## Substitution energy and maximum gap near the Fermi level of lead-doped crystals from calculation

Below are 13 lead-doped crystals. Their substitution energy and maximum gap near the Fermi level come from PBEsol calculations carried out in Quantum ESPRESSO 7.5.

```json
[
  {"crystal": "Ag2O", "crystal structure": "Cmme", "defect": "Pb-doped, +1.6% biaxial strain in the (110) plane, cell of 24 atoms", "substitution energy (eV)": -0.480, "max. gap near the Fermi level (eV)": 0.546},
  {"crystal": "FeSbO3", "crystal structure": "R3c", "defect": "Pb-doped, cell of 30 atoms", "substitution energy (eV)": 0.549, "max. gap near the Fermi level (eV)": 0.258},
  {"crystal": "SnS2", "crystal structure": "I4_1/amd", "defect": "Pb-doped, cell of 24 atoms", "substitution energy (eV)": 1.331, "max. gap near the Fermi level (eV)": 0.418},
  {"crystal": "AlBiO3", "crystal structure": "R3c", "defect": "Pb-doped, cell of 40 atoms", "substitution energy (eV)": 1.343, "max. gap near the Fermi level (eV)": 2.367},
  {"crystal": "Ga2In3N5", "crystal structure": "Cm", "defect": "Pb-doped, cell of 30 atoms", "substitution energy (eV)": 1.962, "max. gap near the Fermi level (eV)": 0.371},
  {"crystal": "Li3N", "crystal structure": "P6/mmm", "defect": "Pb-doped, cell of 32 atoms", "substitution energy (eV)": 2.147, "max. gap near the Fermi level (eV)": 0.653},
  {"crystal": "AlP", "crystal structure": "wurtzite", "defect": "Pb-doped, cell of 36 atoms", "substitution energy (eV)": 2.398, "max. gap near the Fermi level (eV)": 0.843},
  {"crystal": "Al2Ga3InP6", "crystal structure": "Pmm2", "defect": "Pb-doped, cell of 24 atoms", "substitution energy (eV)": 2.450, "max. gap near the Fermi level (eV)": 0.581},
  {"crystal": "ScGaIn2O6", "crystal structure": "R3", "defect": "Pb-doped, cell of 40 atoms", "substitution energy (eV)": 3.304, "max. gap near the Fermi level (eV)": 1.436},
  {"crystal": "ZnGa4CdO8", "crystal structure": "F-43m", "defect": "Pb-doped, cell of 28 atoms", "substitution energy (eV)": 3.699, "max. gap near the Fermi level (eV)": 1.020},
  {"crystal": "NaF", "crystal structure": "rock salt", "defect": "Pb-doped, cell of 32 atoms", "substitution energy (eV)": 4.818, "max. gap near the Fermi level (eV)": 4.862},
  {"crystal": "SrF2", "crystal structure": "I4/mmm", "defect": "Pb-doped, −2.25% biaxial strain in the (001) plane, cell of 24 atoms", "substitution energy (eV)": 4.857, "max. gap near the Fermi level (eV)": 5.841},
  {"crystal": "Al2O3", "crystal structure": "R-3c", "defect": "Pb-doped, cell of 40 atoms", "substitution energy (eV)": 8.366, "max. gap near the Fermi level (eV)": 2.894}
]
```

The highest substitution energy belongs to Pb-doped Al2O3, at 8.366 eV. The lowest belongs to Pb-doped Ag2O, at −0.480 eV. Comparing any two crystals, the one with the higher substitution energy usually has the larger maximum gap near the Fermi level too. For Pb-doped Al2Ga3InP6 and Pb-doped AlBiO3, the substitution energy is 2.450 eV and 1.343 eV, and the maximum gap near the Fermi level is 0.581 eV and 2.367 eV. Here the crystal with the higher substitution energy has the smaller maximum gap near the Fermi level, against the tendency. Only neutral defects appear, and their energies are taken relative to the pure elements.